Calculations with PET-MAD-S 1.6 in UPET give the distance to the site's neighbours, change in volume per atom and substitution energy of the 15 point defects in crystals that contain nitrogen shown in the table.

```
crystal,crystal structure,defect,mean distance to neighbours (Å),change in volume (%),substitution energy (eV)
AlGa2AsN2,P3m1,"Sn-doped, cell of 24 atoms",2.160,4.263,3.724
Hf8N5,P-4m2,"P-doped, cell of 26 atoms",2.407,3.760,2.974
WMo3N4,P-6m2,"B-doped, cell of 32 atoms",2.191,0.899,0.254
HfTi2N3,P-3m1,"C-doped, cell of 24 atoms",2.102,0.812,1.375
Hf2TiCN2,P3m1,"F-doped, cell of 24 atoms",2.370,0.785,-1.339
Sc2AgGeN4,P-6m2,"In-doped, cell of 32 atoms",2.231,0.760,4.371
ZrHf2Ti2N5,C2/m,"Nb-doped, cell of 30 atoms",2.276,0.693,1.472
HfN,rock salt,"Ag-doped, cell of 54 atoms",2.397,0.674,4.130
Sc3In2N5,C2/m,"Sn-doped, cell of 30 atoms",2.231,0.573,4.877
YSc2InN4,I4/mmm,"Ga-doped, cell of 32 atoms",2.312,-0.325,4.479
NbN,NiAs type,"H-doped, cell of 36 atoms",2.192,-0.399,2.172
In8As5N3,I-4m2,"S-doped, cell of 32 atoms",2.591,-0.489,-1.256
Ta3WN4,P-6m2,"V-doped, cell of 32 atoms",2.211,-1.092,-0.207
YSc2N3,Immm,"Al-doped, cell of 30 atoms",2.212,-1.289,2.591
GaAlN2,Pmn2_1,"Si-doped, cell of 32 atoms",1.779,-1.416,-1.581
```

No clear trend connects the change in volume per atom with the substitution energy for these crystals. The change in volume per atom ranges from -1.416 % for Si-doped GaAlN2 to 4.263 % for Sn-doped AlGa2AsN2. The defect energies are for neutral defects, with atoms exchanged with the pure elements.